Computed bulk modulus and Young's modulus across crystals that contain hafnium

For this exercise we computed the bulk modulus and Young's modulus of 11 crystals that contain hafnium with MACE-MPA-0, using MACE 0.3.16, and collected the results in the following table.

| crystal | bulk modulus (GPa) | Young's modulus (GPa) |
|---|---|---|
| ZrHfCN (P2_1/m) | 263.00 | 431 |
| HfTi2Nb3C3N3 (Cm) | 267.27 | 380 |
| Zr2HfTaN4 (P-6m2) | 276.63 | 380 |
| Hf5Al2C3 (R-3m) | 163.21 | 265 |
| Hf2TiCrN4 (P2/m) | 213.60 | 265 |
| Hf2TaIrO8 (Cmm2) | 217.82 | 214 |
| HfTi2WO8 (Imm2) | 185.51 | 206 |
| ZrHfCo4Ge4 (Cmmm) | 173.77 | 179 |
| HfSO (P2_13) | 135.71 | 157 |
| Ba2Hf2S5O (I4/mmm) | 76.17 | 105 |
| BaHfAg2O4 (C2/m) | 82.02 | 73 |

As a rule, though not without exceptions, the crystals whose Young's modulus is higher are also those whose bulk modulus is higher. You can see an exception in Hf5Al2C3 and HfTi2WO8: Hf5Al2C3 has the higher Young's modulus of the two, 265 GPa compared with 206 GPa, and still its bulk modulus (163.21 GPa) is lower than that of HfTi2WO8 (185.51 GPa). If we split the table into the 4 crystals that contain nitrogen and the remaining ones, the mean Young's modulus is 364 GPa for the first group and 171 GPa for the second. The Young's modulus ranges from 73 GPa for BaHfAg2O4 up to 431 GPa for ZrHfCN.